Point defects in crystals that contain aluminium: substitution energy, change in volume per atom and density of states near the Fermi level

The table holds calculated substitution energy, change in volume per atom and density of states near the Fermi level. It covers 6 point defects in crystals that contain aluminium. The calculations used HSE06 in the unnamed plane-wave code.

| crystal | crystal structure | defect | substitution energy (eV) | change in volume (%) | DOS within 0.4 eV of the Fermi level (states/eV per atom) |
|---|---|---|---|---|---|
| AlB2 | P6/mmm | Ge-doped, cell of 24 atoms | 2.61 | 2.767 | 0.106 |
| Al | I4/mmm | In-doped, cell of 36 atoms | 0.74 | 1.714 | 0.336 |
| AlNi | CsCl type | Mn-doped, cell of 32 atoms | 2.66 | 0.158 | 0.351 |
| TaNb3Al12 | P2/m | Ni-doped, cell of 32 atoms | 0.83 | −0.210 | 0.220 |
| AlRu | CsCl type | Co-doped, cell of 32 atoms | 0.53 | −0.781 | 0.532 |
| Zr2Al4C5 | R-3m | N-doped, cell of 33 atoms | −3.45 | −1.010 | 0.065 |

The substitution energy is highest for Mn-doped AlNi, 2.66 eV, and lowest for N-doped Zr2Al4C5, −3.45 eV. There is a positive tendency. Where the change in volume per atom is larger, the substitution energy is mostly higher too. Not every pair fits. For Ge-doped AlB2 the change in volume per atom is 2.767 % and the substitution energy is 2.61 eV. For Mn-doped AlNi they are 0.158 % and 2.66 eV. The substitution energy of Ge-doped AlB2 is lower, although its change in volume per atom is larger.

All defects carry no charge. Energies are given for exchange of atoms with the pure elements.